The table lists substitution energy and change in volume per atom for 14 boron-doped crystals that contain nitrogen. I calculated every value with SevenNet-l3i5, running SevenNet.

| crystal | crystal structure | defect | substitution energy (eV) | change in volume (%) |
|---|---|---|---|---|
| NbMoCN | P3m1 | B-doped, cell of 36 atoms | −0.583 | 0.038 |
| HfNb2CN2 | P-3m1 | B-doped, cell of 24 atoms | 0.094 | 1.065 |
| HfNbCN | P-6m2 | B-doped, cell of 32 atoms | 0.189 | 0.386 |
| Hf5C2N3 | R-3m | B-doped, cell of 30 atoms | 0.982 | 0.757 |
| ZrN | rock salt | B-doped, cell of 54 atoms | 1.618 | 0.740 |
| ZrTiN2 | P2/m | B-doped, cell of 32 atoms | 1.862 | 1.038 |
| Zr3CN2 | I4/mmm | B-doped, cell of 30 atoms | 2.030 | 1.120 |
| Zr6CN3 | R3 | B-doped, cell of 30 atoms | 2.262 | 1.336 |
| Zr2CN | Pmmm | B-doped, +3% biaxial strain in the (100) plane, cell of 32 atoms | 2.303 | 0.505 |
| ScZr3N4 | Pm-3m | B-doped, cell of 32 atoms | 2.364 | 1.485 |
| Hf4CN2 | I4/mmm | B-doped, cell of 35 atoms | 2.508 | 1.025 |
| Si3N4 | P31c | B-doped, cell of 28 atoms | 2.528 | −2.804 |
| Ti2CN | R-3m | B-doped, cell of 28 atoms | 2.769 | 0.899 |
| TiN | I4/mmm | B-doped, −1% biaxial strain in the (001) plane, cell of 32 atoms | 3.191 | 0.189 |

As far as this table goes, knowing the change in volume per atom tells you little about the substitution energy. In terms of change in volume per atom, the range runs from −2.804 % for B-doped Si3N4 up to 1.485 % for B-doped ScZr3N4. The defect energies are for neutral defects, with atoms exchanged with the pure elements.